Calculated minimum optical phonon frequency, c-axis phonon-limited resistivity at 300 K, maximum zone-centre phonon frequency without LO shift and c-axis Drude plasma energy for crystals of space group I4/mmm

Calculations with r2SCAN in the unnamed plane-wave code give the minimum optical phonon frequency, c-axis phonon-limited resistivity at 300 K, maximum zone-centre phonon frequency without LO shift and c-axis Drude plasma energy of the 18 crystals of space group I4/mmm shown in the table.

| crystal | min. optical phonon at Γ (cm⁻¹) | c-axis phonon-limited resistivity at 300 K (μΩ cm) | max. phonon at Γ, no LO shift (cm⁻¹) | c-axis Drude plasma energy (eV) |
|---|---|---|---|---|
| Ag3Pd | 117.45 | 1.5 | 180.51 | 7.74 |
| InCuPd2 | 118.16 | 2.5 | 199.87 | 8.56 |
| InNi2Cu | 146.77 | 2.9 | 249.24 | 7.52 |
| NiCu2 | 162.83 | 3.0 | 257.00 | 6.14 |
| NbW2 | 158.38 | 4.2 | 252.10 | 6.47 |
| TaW2 | 162.07 | 5.0 | 213.23 | 6.14 |
| W2Mo | 149.34 | 5.6 | 257.22 | 7.73 |
| WMo2 | 161.33 | 5.8 | 267.40 | 8.06 |
| CuPd2 | 120.98 | 5.9 | 220.38 | 5.81 |
| HfH2 | 1018.81 | 13.3 | 1412.42 | 4.08 |
| PdPt3 | 104.09 | 17.9 | 201.10 | 6.19 |
| Ti2Pd | 152.39 | 20.0 | 316.64 | 3.95 |
| Zr2Ag | 115.60 | 21.4 | 206.50 | 4.13 |
| Pt3W | 100.99 | 27.4 | 181.86 | 3.97 |
| Ti2Cu | 165.45 | 28.1 | 298.90 | 3.25 |
| Nb2Ru | 142.31 | 37.1 | 257.69 | 5.02 |
| BaRu2As2 | 76.23 | 40.9 | 278.46 | 2.32 |
| Zr3In | 123.77 | 105.3 | 202.36 | 2.36 |

The highest c-axis phonon-limited resistivity at 300 K in the table belongs to Zr3In, with 105.3 μΩ cm. The lowest belongs to Ag3Pd, with 1.5 μΩ cm. As a rule, though not without exception, a crystal with a higher c-axis phonon-limited resistivity at 300 K has a lower c-axis Drude plasma energy. Compare WMo2 and NiCu2: the c-axis phonon-limited resistivity at 300 K is 5.8 μΩ cm for WMo2 and 3.0 μΩ cm for NiCu2, so WMo2 has the higher c-axis phonon-limited resistivity at 300 K. Its c-axis Drude plasma energy, however, is higher: 8.06 eV against 6.14 eV.